Calculated lattice parameter c, mean nearest-neighbour distance and band gap of crystals of space group Fmm2 that contain nitrogen

Below are 7 crystals of space group Fmm2 that contain nitrogen with their lattice parameter c, mean nearest-neighbour distance and band gap, as calculated in the unnamed code with rVV10.

| crystal | c (Å) | mean nearest-neighbour distance (Å) | band gap (eV) |
|---|---|---|---|
| GaN | 5.534 | 1.869 | 0.63 |
| ScB2N3 | 4.877 | 1.555 | 0.99 |
| AlN | 5.304 | 1.816 | 1.34 |
| InB2N3 | 4.920 | 1.572 | 2.09 |
| GaB2N3 | 4.741 | 1.530 | 2.89 |
| AlB2N3 | 4.702 | 1.522 | 2.99 |
| BN | 4.355 | 1.452 | 3.44 |

The largest lattice parameter c in the table belongs to GaN (5.534 Å), the smallest lattice parameter c to BN (4.355 Å). Here the lattice parameter c and the mean nearest-neighbour distance give the very same ranking of the crystals, with no exceptions. Down the group, the lattice parameter c climbs step by step: AlB2N3 4.702 Å, GaB2N3 4.741 Å, InB2N3 4.920 Å.